## Mean nearest-neighbour distance and density computed for a set of crystals of space group Cmce

For 9 crystals of space group Cmce, the mean nearest-neighbour distance and density were calculated with r2SCAN in VASP and are given in the table. The mean atomic mass is given by the composition and needs no calculation.

```
crystal	mean atomic mass (u)	mean nearest-neighbour distance (Å)	density (g/cm³)
La2CuO4	58	2.15	7.06
Rb2CuBr2Cl2	66	2.66	3.61
Ag2S	83	2.58	7.30
GeO	44	1.93	4.78
Ag2Te	114	2.89	7.96
CoGe2	68	2.45	7.99
Ba4SO3	79	2.69	5.47
PtGe2	113	2.58	10.78
Ag2Se	98	2.71	7.86
```

Of all entries, PtGe2 has the highest density (10.78 g/cm³) and Rb2CuBr2Cl2 the lowest density (3.61 g/cm³). A higher mean atomic mass mostly goes with a higher density in this table. The tendency does not hold for Ag2S and CoGe2. Although Ag2S has a higher mean atomic mass, 83 u against 68 u, its density of 7.30 g/cm³ is lower than the 7.99 g/cm³ of CoGe2. Ag2S is less dense than CoGe2 although its atoms are heavier. Density equals mean atomic mass over volume per atom. The volume per atom of Ag2S is 18.8 Å³, compared with 14.1 Å³ for CoGe2. This larger volume explains the lower density. The mean density is 5.77 g/cm³ for the 3 crystals that contain oxygen and 7.58 g/cm³ for the others.